# Calculated substitution energy, change in volume per atom and distance to the site's neighbours of arsenic-doped crystals that contain selenium

We calculated the substitution energy, change in volume per atom and distance to the site's neighbours of 8 arsenic-doped crystals that contain selenium with PBEsol. The calculations used the unnamed code. The table gives the results.

```
crystal       crystal structure                      defect  substitution energy (eV)  change in volume (%)  mean distance to neighbours (Å)
Ga4SnSb2Se                I-42m  As-doped, cell of 40 atoms                    −0.336                  −1.1                             2.48
CuAg2PSe4                   I-4  As-doped, cell of 40 atoms                     0.270                   1.0                             2.41
PtSe                   P4_2/mmc  As-doped, cell of 32 atoms                     0.724                  −0.2                             2.40
Sn3Te2Se                  P-3m1  As-doped, cell of 24 atoms                     0.808                  −1.0                             2.91
CdCu2GeSe4                I-42m  As-doped, cell of 32 atoms                     0.960                  −0.1                             2.41
CdAg2SnSe2S2               Fmm2  As-doped, cell of 32 atoms                     1.343                   0.5                             2.55
Pb3SeS2                  I4/mmm  As-doped, cell of 30 atoms                     1.664                  −0.2                             2.95
Th2SeN2                  I4/mmm  As-doped, cell of 25 atoms                     2.397                  −0.3                             3.71
```

As-doped Th2SeN2 has the highest substitution energy, 2.397 eV. As-doped Ga4SnSb2Se has the lowest substitution energy, −0.336 eV. Distance to the site's neighbours and substitution energy mostly rise together. A larger distance to the site's neighbours usually comes with a higher substitution energy. As-doped Ga4SnSb2Se and As-doped PtSe go against this trend. The distance to the site's neighbours of As-doped Ga4SnSb2Se is larger (2.48 Å against 2.40 Å). Yet its substitution energy is lower: −0.336 eV against 0.724 eV. Defect energies are for neutral defects, with atoms exchanged with the pure elements.